**Calculated densities of states near the Fermi level of crystals that contain platinum**

The densities of states near the Fermi level listed here for 10 crystals that contain platinum are calculated values (WC, FLEUR MaX-R8.1). Geometries come from an earlier relaxation with PBEsol. The mean atomic mass is taken from the formula, not computed.

| crystal | structure | mean atomic mass (u) | DOS within 0.2 eV of the Fermi level (states/eV per atom) |
|---|---|---|---|
| PtMo2 | R32 | 129.0 | 0.836 |
| CuAuPt4Sn2 | Amm2 | 159.8 | 0.361 |
| Fe3Co3Pt2 | Pmmm | 91.8 | 1.061 |
| Co6NiPt | P-6m2 | 75.9 | 0.691 |
| Ti3Pt | Pm-3n | 84.7 | 1.230 |
| FeNiPdPt | P4/mmm | 104.0 | 0.886 |
| Ni3PtSi3Ge | Pm | 66.0 | 0.307 |
| PtPb4 | Ccce | 204.8 | 0.404 |
| AgPtMo6 | Pm-3 | 109.8 | 0.795 |
| Ti3PtSi4 | Pm | 56.4 | 0.633 |

Of all entries, Ti3Pt reaches the highest density of states near the Fermi level, 1.230 states/eV per atom, while Ni3PtSi3Ge has the lowest density of states near the Fermi level, 0.307 states/eV per atom. A plot of density of states near the Fermi level against mean atomic mass for these crystals would show scatter rather than a trend.